**Values of band gap and effective electron mass across crystals of four elements**

For 10 crystals of four elements, the band gap and effective electron mass were calculated with PBE using Quantum ESPRESSO 7.5 and are given below. The structures used here were obtained from an earlier relaxation with r2SCAN.

\begin{tabular}{lrr}
\hline
crystal & band gap (eV) & electron mass (mₑ) \\
\hline
CsPbBrCl2 (P4/mmm) & 1.773 & 0.222 \\
Cs2KInI6 (Fm-3m) & 1.290 & 0.335 \\
AlB2PN2 (P3m1) & 0.828 & 0.407 \\
Cs2InAgF6 (Fm-3m) & 2.103 & 0.436 \\
SiGeN2O (Cc) & 3.959 & 0.437 \\
Y2ScAlO6 (P4/mmm) & 2.425 & 0.500 \\
La2ScAlO6 (P4/mmm) & 2.957 & 0.594 \\
LaScAg2O4 (P2/m) & 2.450 & 0.677 \\
LaScTa2O8 (P2) & 4.021 & 2.418 \\
Zr2HfTiO8 (I-42m) & 3.455 & 2.978 \\
\hline
\end{tabular}

Crystals with a larger band gap tend to have a larger effective electron mass as well. SiGeN2O departs from this trend: its band gap of 3.959 eV exceeds the 2.450 eV of LaScAg2O4, yet its effective electron mass of 0.437 mₑ is smaller than the 0.677 mₑ of LaScAg2O4. The largest effective electron mass belongs to Zr2HfTiO8 (2.978 mₑ), the smallest to CsPbBrCl2 (0.222 mₑ).

The band gaps given here, computed with PBE, are expected to lie below measured values.